## Computed minimum direct gaps for crystals that contain antimony

With r2SCAN in VASP, the minimum direct gaps were calculated for 13 crystals that contain antimony, and the table collects the results. All structures used here had previously been relaxed with PBE+D3(BJ). Only the mean atomic mass is taken directly from the formula.

\begin{tabular}{lrrr}
\hline
crystal & structure & minimum direct gap (eV) & mean atomic mass (u) \\
\hline
SnBi2Sb2Te7 & P-3m1 & 0.23 & 139.45 \\
BiSb3Te6 & R3m & 0.15 & 133.99 \\
Bi2Sb2Te3Se3 & R3m & 0.28 & 128.12 \\
Sb2Te2Se & Cm & 0.23 & 115.54 \\
BiSbSe3 & P2\_1/m & 0.20 & 113.53 \\
CuSbTe2 & Pnma & 0.80 & 110.13 \\
In2Sb2Te3Se3 & R3m & 0.33 & 109.29 \\
SbAsTe2Se & R3m & 0.32 & 106.17 \\
Sb2Se3 & C2/m & 0.37 & 96.09 \\
SbAsSe3 & R3m & 0.37 & 86.72 \\
CuSbSe2 & Pnma & 0.94 & 85.81 \\
Sb2S3 & Pnma & 1.35 & 67.94 \\
Na2La2SbCl5 & I4/mmm & 0.24 & 62.28 \\
\hline
\end{tabular}

The minimum direct gap of Sb2S3, 1.35 eV, is the largest in the table, and that of BiSb3Te6, 0.15 eV, is the smallest. Where the minimum direct gap is larger, the mean atomic mass is mostly lower. The tendency does not hold for CuSbTe2 and Na2La2SbCl5: the minimum direct gap of CuSbTe2 is larger (0.80 eV against 0.24 eV), but its mean atomic mass, 110.13 u, is higher than that of Na2La2SbCl5, 62.28 u. Averaged over the 4 crystals that contain bismuth, the minimum direct gap is 0.22 eV, against 0.55 eV for the rest.